Below are 16 crystals of two elements. We calculated their Fermi velocities with r2SCAN, using VASP. We did not relax the structures with the same method. The relaxation was done before, with PBE. No calculation is needed for the mean atomic mass. The formula gives it.

```
crystal             mean atomic mass (u)  mean Fermi velocity (×10⁵ m/s)
EuS (rock salt)                    92.01                            1.57
CuIr (WC type)                    127.88                            3.04
AlNi3 (Fm-3m)                      50.77                            3.10
YMg (CsCl type)                    56.61                            3.55
AlNi (Pmmn)                        42.84                            4.69
FeMo2 (Fmmm)                       82.58                            5.71
ZrAl3 (I4/mmm)                     43.04                            6.41
WP (WC type)                      107.41                            6.92
Li3Au (Fm-3m)                      54.45                            7.83
LiMg (WC type)                     15.62                            8.89
Ag3Pt (Cu3Au type)                129.67                            9.86
In2Ag (R3m)                       112.50                            9.89
ZrN (rock salt)                    52.62                           10.46
AlCu3 (P4/mmm)                     54.41                           10.54
InTl (R-3m)                       159.60                           12.08
SiPb (CsCl type)                  117.64                           12.55
```

The Fermi velocity spans from 1.57 ×10⁵ m/s for EuS to 12.55 ×10⁵ m/s for SiPb. We find no clear link between Fermi velocity and mean atomic mass in this data. For CuIr and AlNi3, the Fermi velocity is close: 3.04 ×10⁵ m/s versus 3.10 ×10⁵ m/s. The mean atomic mass is not close: 127.88 u versus 50.77 u.